Mean nearest-neighbour distance, minimum direct gap, energy above the bulk and layer spacing of sheets that contain lead from calculation

Here I collect 7 sheets that contain lead and give their mean nearest-neighbour distance, minimum direct gap, energy above the bulk and layer spacing, each calculated with r2SCAN+rVV10 using the unnamed plane-wave code.

\begin{tabular}{lrrrrr}
\hline
crystal & form & mean nearest-neighbour distance (Å) & minimum direct gap (eV) & energy above the bulk (J/m²) & layer spacing (Å) \\
\hline
PbBr2 & 4 layers & 3.0413 & 2.958 & 0.18 & 6.26 \\
PbI2 & 3 layers & 3.2364 & 2.724 & 0.19 & 7.05 \\
SiPbTeC & 2 layers & 2.1325 & 0.413 & 0.21 & 8.44 \\
PbBi2Te4 & 2 layers & 3.1272 & 0.926 & 0.29 & 14.29 \\
ZnPbO2 & 2 layers & 2.0791 & 2.425 & 0.41 & 4.38 \\
SnPb3O4 & 3 layers & 2.2437 & 1.031 & 0.52 & 5.06 \\
PbSeO3 & 2 layers & 1.8299 & 3.834 & 0.90 & 4.22 \\
\hline
\end{tabular}

- The largest minimum direct gap in the table belongs to PbSeO3, at 3.834 eV, and the smallest to SiPbTeC, at 0.413 eV.
- On the whole, the layer spacing is smaller where the minimum direct gap is larger, though not in every case.
- Compare PbBr2 with ZnPbO2. Although PbBr2 has the larger minimum direct gap, 2.958 eV against 2.425 eV, its layer spacing of 6.26 Å is larger than that of ZnPbO2, 4.38 Å.
- A further exception is PbI2. Its minimum direct gap is larger than that of SnPb3O4 (2.724 eV against 1.031 eV), yet its layer spacing is larger (7.05 Å against 5.06 Å).